Table of density of states near the Fermi level and work function for films that contain nitrogen

I calculated the density of states near the Fermi level and work function of 8 films that contain nitrogen with WC, using SIESTA, and the table lists the results. The structures used here had been relaxed beforehand with r2SCAN, not with the method of the calculations themselves.

```
crystal,crystal structure,film,DOS within 0.2 eV of the Fermi level (states/eV per atom),work function (eV)
Ca2N(11-20),R-3m,3.6 Å,0.273,0.8
HfTiN2(010),Pmmn,6.6 Å,0.365,2.3
ZrTiNbN3(010),Imm2,6.6 Å,0.358,2.6
V3GeN(110),Cmcm,11.5 Å,0.824,3.4
Nb2Cr2CN(110),P4mm,8.6 Å,0.623,4.0
NbN(10-10),NiAs type,5.0 Å,0.603,4.1
Ti3N2(0001),R-3c,7.2 Å,0.926,4.3
Ta3CN2(010),Amm2,9.0 Å,0.520,4.3
```

A higher density of states near the Fermi level mostly goes with a larger work function in this table. V3GeN(110) has a higher density of states near the Fermi level than Ta3CN2(010) (0.824 states/eV per atom against 0.520 states/eV per atom), yet its work function is smaller: 3.4 eV against 4.3 eV.